Calculated density, volume per atom and formation energy of crystals of three elements

We calculated the density, volume per atom and formation energy of 12 crystals of three elements. The method was MACE-MPA-0, and the program was MACE 0.3.16. The results are in the table. No calculation was needed for the mean atomic mass. The formula fixed it.

| crystal | density (g/cm³) | mean atomic mass (u) | volume per atom (Å³) | formation energy (eV/atom) |
|---|---|---|---|---|
| TlBiSe2 (R-3m) | 7.64 | 142.83 | 31.05 | -0.468 |
| Hf2Ga3Au3 (Amm2) | 13.68 | 144.63 | 17.56 | -0.407 |
| V2Zn3Al3 (C222) | 5.53 | 47.37 | 14.23 | -0.115 |
| Ga3AlN4 (Cm) | 5.30 | 36.52 | 11.44 | -0.766 |
| Nb3PtSi4 (Pm) | 8.00 | 73.27 | 15.21 | -0.438 |
| LaMo6Se8 (R-3) | 6.92 | 89.76 | 21.54 | -0.762 |
| RbTaO3 (Amm2) | 7.59 | 62.88 | 13.75 | -2.718 |
| Hf2BC (R-3m) | 11.77 | 94.95 | 13.39 | -0.695 |
| AlIn2Sb3 (Pm) | 5.08 | 103.65 | 33.86 | -0.129 |
| LaGeB12 (P4/mmm) | 3.94 | 24.38 | 10.28 | -0.126 |
| TaVC2 (R-3m) | 10.48 | 63.98 | 10.14 | -0.526 |
| ZrAg5Sn2 (Pmm2) | 9.11 | 108.50 | 19.78 | -0.062 |

A higher mean atomic mass generally went with a larger volume per atom. This was a tendency, not a strict rule. An exception appeared with Hf2Ga3Au3. Its mean atomic mass of 144.63 u exceeded the 103.65 u of AlIn2Sb3. Its volume per atom of 17.56 Å³ was nonetheless smaller than that of AlIn2Sb3, which was 33.86 Å³. Of all the crystals, AlIn2Sb3 reached the largest volume per atom: 33.86 Å³. TaVC2 had the smallest volume per atom: 10.14 Å³.